**Point defects in crystals that contain titanium: change in volume per atom, density of states near the Fermi level and distance to the site's neighbours**

This table gives calculated values of the change in volume per atom, density of states near the Fermi level and distance to the site's neighbours for 8 point defects in crystals that contain titanium. All calculations were carried out with PBE in the unnamed code.

<table>
<tr><th>crystal</th><th>crystal structure</th><th>defect</th><th>change in volume (%)</th><th>DOS within 0.4 eV of the Fermi level (states/eV per atom)</th><th>mean distance to neighbours (Å)</th></tr>
<tr><td>TiTaNbSi6</td><td>P2</td><td>Ge-doped, cell of 36 atoms</td><td>0.49</td><td>0.29</td><td>2.7231</td></tr>
<tr><td>Hf2TiNb3N6</td><td>P3m1</td><td>Se-doped, cell of 48 atoms</td><td>2.98</td><td>0.34</td><td>2.4444</td></tr>
<tr><td>TiSi2</td><td>Fddd</td><td>4.17% Sn, −3% biaxial strain in the (010) plane</td><td>0.99</td><td>0.35</td><td>2.7157</td></tr>
<tr><td>ScTi3N4</td><td>R-3m</td><td>16.7% Nb</td><td>1.54</td><td>0.37</td><td>2.2082</td></tr>
<tr><td>HfTi4N5</td><td>R-3m</td><td>20% S</td><td>10.32</td><td>0.51</td><td>2.5844</td></tr>
<tr><td>Ti2FeCo</td><td>P4/mmm</td><td>25% Mn</td><td>-0.45</td><td>0.61</td><td>2.5514</td></tr>
<tr><td>Ti3VSi2Ge2</td><td>Pmmm</td><td>Sn-doped, cell of 32 atoms</td><td>1.57</td><td>0.70</td><td>2.8620</td></tr>
<tr><td>TiMnP2</td><td>P-3m1</td><td>5.56% Se</td><td>0.90</td><td>0.72</td><td>2.5304</td></tr>
</table>

Sn-doped Ti3VSi2Ge2 has the largest distance to the site's neighbours in the table, at 2.8620 Å, whereas the smallest distance to the site's neighbours belongs to ScTi3N4 with 16.7% Nb, at 2.2082 Å. For this set of crystals, the change in volume per atom neither rises nor falls consistently with the distance to the site's neighbours. For the 3 crystals that contain silicon, the mean distance to the site's neighbours comes to 2.7669 Å. For all other crystals it is 2.4638 Å.